# Crystals of space group P-3m1 that contain nitrogen: densities of states near the Fermi level

The rows hold 7 crystals of space group P-3m1 that contain nitrogen. Their densities of states near the Fermi level are calculated values, obtained with LDA (VWN) in FLEUR MaX-R8.1. r2SCAN was used for the relaxation that preceded these calculations. The mean atomic mass is not a calculated result. It follows from the formula.

\begin{tabular}{lrr}
\hline
crystal & DOS within 0.2 eV of the Fermi level (states/eV per atom) & mean atomic mass (u) \\
\hline
Nb2VCN2 & 0.609 & 46.13 \\
TaNb2CN2 & 0.437 & 67.80 \\
VMo3N4 & 0.433 & 49.35 \\
WMo3N4 & 0.375 & 65.96 \\
TaMo3N4 & 0.372 & 65.60 \\
Nb2CrCN2 & 0.338 & 46.31 \\
Cd2NF & 0.214 & 64.46 \\
\hline
\end{tabular}

The density of states near the Fermi level ranges from 0.214 states/eV per atom for Cd2NF to 0.609 states/eV per atom for Nb2VCN2. Here the density of states near the Fermi level of a crystal does not help to predict its mean atomic mass. Averaged over the 3 crystals that contain niobium, the density of states near the Fermi level is 0.461 states/eV per atom. Over all other crystals it is 0.348 states/eV per atom. The density of states near the Fermi level of TaNb2CN2 is 0.437 states/eV per atom, that of VMo3N4 is 0.433 states/eV per atom, nearly the same. The mean atomic mass is 67.80 u for TaNb2CN2 but 49.35 u for VMo3N4.